Films with (10-10) faces and their computed work function and density of states near the Fermi level

The work function and density of states near the Fermi level shown in the table for 14 films with (10-10) faces are not measured but computed, using WC as implemented in SIESTA. Before these calculations, the crystal structures had been relaxed with a different method, namely PBEsol.

\begin{tabular}{lrrrr}
\hline
crystal & crystal structure & film & work function (eV) & DOS within 0.2 eV of the Fermi level (states/eV per atom) \\
\hline
CsZrBr3(10-10) & P6\_3/mmc & 13.8 Å & 2.5 & 0.5 \\
Y3Ga3Ni2Pt4(10-10) & – & 11 Å, Ni at the surface & 3.0 & 0.6 \\
Y3Ga3Pd2Pt4(10-10) & – & 11 Å, Pd at the surface & 3.2 & 0.5 \\
Y3Ga3Au2Pt4(10-10) & – & 11 Å, Au at the surface & 3.4 & 0.5 \\
YGaPt2(10-10) & – & 11 Å, Pt at the surface & 3.5 & 0.5 \\
ZrHf2C3(10-10) & P-3m1 & 11.3 Å & 3.5 & 0.5 \\
Ba2TiNbS6(10-10) & P-3m1 & 5.8 Å & 3.6 & 0.1 \\
CsTaTe3(10-10) & P6\_3/mmc & 6.9 Å & 3.7 & 0.4 \\
TiNbAl2Ru4(10-10) & R-3m & 3.7 Å & 4.0 & 1.0 \\
ZrTa2C3(10-10) & P-3m1 & 8.3 Å & 4.1 & 0.3 \\
TaNbN2(10-10) & P-3m1 & 5.0 Å & 4.1 & 0.6 \\
HfTa2C3(10-10) & P-3m1 & 8.3 Å & 4.2 & 0.4 \\
CrSb(10-10) & NiAs type & 13.7 Å & 4.8 & 0.5 \\
CoRh(10-10) & NiAs type & 9.1 Å & 4.8 & 1.4 \\
\hline
\end{tabular}

The work function does not appear to follow the density of states near the Fermi level in any clear way for these crystals. The 4 crystals that contain yttrium have a mean work function of 3.3 eV, compared with 3.9 eV for the remaining ones.